### Crystals of space group P-1 that contain oxygen: calculated bulk modulus, mean nearest-neighbour distance and Debye temperature

Listed below are 10 crystals of space group P-1 that contain oxygen with their bulk modulus, mean nearest-neighbour distance and Debye temperature, all calculated with MACE-MPA-0 using MACE.

```json
[
  {"crystal": "Rb4GeO4", "bulk modulus (GPa)": 30.98, "mean nearest-neighbour distance (Å)": 2.24, "elastic Debye temperature (K)": 179.28},
  {"crystal": "HfSi2GeO8", "bulk modulus (GPa)": 240.11, "mean nearest-neighbour distance (Å)": 1.82, "elastic Debye temperature (K)": 742.98},
  {"crystal": "Ba3Sn2B6O16", "bulk modulus (GPa)": 68.48, "mean nearest-neighbour distance (Å)": 1.63, "elastic Debye temperature (K)": 370.39},
  {"crystal": "HfSiSn2O8", "bulk modulus (GPa)": 231.50, "mean nearest-neighbour distance (Å)": 1.91, "elastic Debye temperature (K)": 579.38},
  {"crystal": "ZrHf3O8", "bulk modulus (GPa)": 202.62, "mean nearest-neighbour distance (Å)": 2.09, "elastic Debye temperature (K)": 463.56},
  {"crystal": "Cs2Na2SiO4", "bulk modulus (GPa)": 31.22, "mean nearest-neighbour distance (Å)": 2.09, "elastic Debye temperature (K)": 194.27},
  {"crystal": "ZrSi2GeO8", "bulk modulus (GPa)": 226.23, "mean nearest-neighbour distance (Å)": 1.82, "elastic Debye temperature (K)": 804.67},
  {"crystal": "TiSiSn2O8", "bulk modulus (GPa)": 198.82, "mean nearest-neighbour distance (Å)": 1.89, "elastic Debye temperature (K)": 663.10},
  {"crystal": "ZrGe2SnO8", "bulk modulus (GPa)": 210.58, "mean nearest-neighbour distance (Å)": 1.93, "elastic Debye temperature (K)": 635.91},
  {"crystal": "NaLiCu2O4", "bulk modulus (GPa)": 68.73, "mean nearest-neighbour distance (Å)": 1.95, "elastic Debye temperature (K)": 438.89}
]
```

The Debye temperature and the bulk modulus tend to rise together across the table. TiSiSn2O8 and HfSiSn2O8 are one exception to this tendency: TiSiSn2O8 has the higher Debye temperature (663.10 K against 579.38 K), yet its bulk modulus is lower (198.82 GPa against 231.50 GPa). The highest Debye temperature in the table belongs to ZrSi2GeO8, at 804.67 K, and the lowest to Rb4GeO4, at 179.28 K.